Calculations with PBEsol in the unnamed code provided the Young's modulus and elastic constant C11 for the 10 crystals that contain tantalum in the following table. The mean atomic mass is not a result of the calculations but follows directly from the formula.

```json
[
  {"crystal": "TaNbSe8", "structure": "P422", "Young's modulus (GPa)": 92, "C11 (GPa)": 124, "mean atomic mass (u)": 91},
  {"crystal": "HfTaGe", "structure": "I4/mmm", "Young's modulus (GPa)": 182, "C11 (GPa)": 213, "mean atomic mass (u)": 144},
  {"crystal": "Ti3Ta3Al2", "structure": "R32", "Young's modulus (GPa)": 145, "C11 (GPa)": 220, "mean atomic mass (u)": 93},
  {"crystal": "Ta2ZnMo", "structure": "Heusler", "Young's modulus (GPa)": 131, "C11 (GPa)": 230, "mean atomic mass (u)": 131},
  {"crystal": "Rb2KTa2NbO9", "structure": "P3m1", "Young's modulus (GPa)": 112, "C11 (GPa)": 255, "mean atomic mass (u)": 54},
  {"crystal": "NaTaO3", "structure": "R3c", "Young's modulus (GPa)": 174, "C11 (GPa)": 259, "mean atomic mass (u)": 50},
  {"crystal": "Ta2Al3", "structure": "P4/m", "Young's modulus (GPa)": 211, "C11 (GPa)": 260, "mean atomic mass (u)": 89},
  {"crystal": "TiTaGe", "structure": "P-62m", "Young's modulus (GPa)": 227, "C11 (GPa)": 290, "mean atomic mass (u)": 100},
  {"crystal": "ScTaRu2", "structure": "Heusler", "Young's modulus (GPa)": 283, "C11 (GPa)": 417, "mean atomic mass (u)": 107},
  {"crystal": "Ta5NbC3", "structure": "P31m", "Young's modulus (GPa)": 365, "C11 (GPa)": 484, "mean atomic mass (u)": 115}
]
```

There is a tendency for the Young's modulus to be higher where the elastic constant C11 is higher. Compared with HfTaGe, Rb2KTa2NbO9 has the higher elastic constant C11 (255 GPa against 213 GPa), but its Young's modulus, 112 GPa, is lower than the 182 GPa of HfTaGe. At 365 GPa, the Young's modulus of Ta5NbC3 is the highest in the table, while TaNbSe8 has the lowest, 92 GPa.